# Computed density and effective electron mass for a set of crystals that contain fluorine

This table collects the calculated density and effective electron mass of 7 crystals that contain fluorine. CP2K 2026.2 serves for all calculations, which use PBE+D3(BJ).

| crystal | structure | density (g/cm³) | electron mass (mₑ) |
|---|---|---|---|
| CsSb4F13 | I-4 | 4.638 | 1.8 |
| CsIF2 | R-3m | 4.448 | 1.1 |
| Cs3KF4 | Pm-3m | 4.036 | 0.5 |
| BaSrCa4F12 | C2/m | 3.720 | 0.5 |
| CsKH2F4 | I422 | 3.073 | 0.5 |
| NaLi2F3 | Immm | 2.685 | 0.7 |
| K4AsF | R-3m | 2.366 | 0.2 |

With 4.638 g/cm³, CsSb4F13 reaches the highest density of the set. K4AsF marks the other end with 2.366 g/cm³. A larger effective electron mass mostly goes with a higher density in this set. NaLi2F3 and Cs3KF4 illustrate a departure: the effective electron mass is 0.7 mₑ for NaLi2F3 and 0.5 mₑ for Cs3KF4, but the density of NaLi2F3 (2.685 g/cm³) is lower than that of Cs3KF4 (4.036 g/cm³).